# Defect formation energy, outward shift of the neighbours and maximum shift of a host atom of point defects in crystals that contain silicon

Calculated defect formation energy, outward shift of the neighbours and maximum shift of a host atom of 14 point defects in crystals that contain silicon. Method PET-OMat-S, program UPET 0.3.1.

```
crystal     crystal structure                                                            defect  defect formation energy (eV)  mean outward shift of neighbours (Å)  max. shift of a host atom (Å)
BaTiSi3O9               P-6c2                               Ti-on-Si antisite, cell of 28 atoms                        -0.146                                  0.16                           0.22
Si14GeSn                P-42m                 Ge-on-Si antisite (site 4 of 5), cell of 32 atoms                         0.026                                  0.04                           0.04
Ba3SrSi8                  R32                        Si vacancy (site 1 of 2), cell of 23 atoms                         0.460                                  0.08                           0.51
W2Si3Ge                  Cmmm  Ge-on-Si antisite (next to 1 Ge, 4 Si and 5 W), cell of 24 atoms                         0.677                                  0.02                           0.03
Ta2CoNiSi2                R3m       Ni-on-Si antisite (next to 3 Co and 1 Ni), cell of 24 atoms                         1.227                                  0.09                           0.11
WMoSi4                   Cmme         Si vacancy (next to 1 Mo, 5 Si and 4 W), cell of 35 atoms                         2.166                                  0.00                           0.11
Si3Ge3N8                   R3                               Ge-on-Si antisite, cell of 28 atoms                         2.292                                  0.10                           0.10
Si5Ge8Sn3                  Cm                        Sn vacancy (site 2 of 3), cell of 31 atoms                         2.359                                 -0.36                           0.57
W2MoSi6                  Fmmm  Mo-on-Si antisite (next to 3 Mo, 5 Si and 2 W), cell of 27 atoms                         2.633                                  0.02                           0.03
Zn2SiGeN4                  Pc                 Ge-on-Zn antisite (site 2 of 2), cell of 32 atoms                         2.650                                  0.14                           0.35
HfTiSi3Ge                  Cm                        Ti vacancy (site 2 of 2), cell of 23 atoms                         2.828                                 -0.07                           0.10
Ti2CoNiSi2             Pmn2_1        Si vacancy (next to 1 Co, 3 Ni and 5 Ti), cell of 23 atoms                         3.344                                 -0.07                           0.14
Si2Ge3SnN8                 Pm                         N vacancy (site 8 of 8), cell of 27 atoms                         3.692                                 -0.03                           0.26
Mg2SiGeO6                  R3                                      Ge vacancy, cell of 39 atoms                         9.888                                  0.19                           0.35
```

Defect formation energy is highest for the Ge vacancy in Mg2SiGeO6 (9.888 eV) and lowest for the Ti-on-Si antisite in BaTiSi3O9 (-0.146 eV). No clear link between defect formation energy and outward shift of the neighbours appears here.